In this section I turn to 8 crystals of space group R-3m. Their maximum atomic spin moments, as listed below, come from calculations with r2SCAN that I carried out in VASP. The atomic positions and cell shapes are those obtained by an earlier relaxation with PBE+U. The mean atomic mass in the table is not a result of the calculations. It follows directly from the chemical formula.

```
crystal	max. spin moment of an atom (μB)	mean atomic mass (u)
Na2Mn3BiO8	3.79	39
NiAg2Se2O6	1.68	48
Zn2Fe3NiO8	4.08	35
NaMn2O3	4.39	30
Ba3Mn10O17	4.29	41
BaV3CoO8	2.62	37
Rb2CaNiF6	1.78	38
Li3Ni3TeO8	1.46	30
```

The largest maximum atomic spin moment in the table belongs to NaMn2O3 and the smallest to Li3Ni3TeO8. For these crystals, maximum atomic spin moment and mean atomic mass seem to vary independently of one another. I have separated the 3 crystals that contain manganese from the rest. Their mean maximum atomic spin moment is 4.16 μB, against 2.32 μB for the others.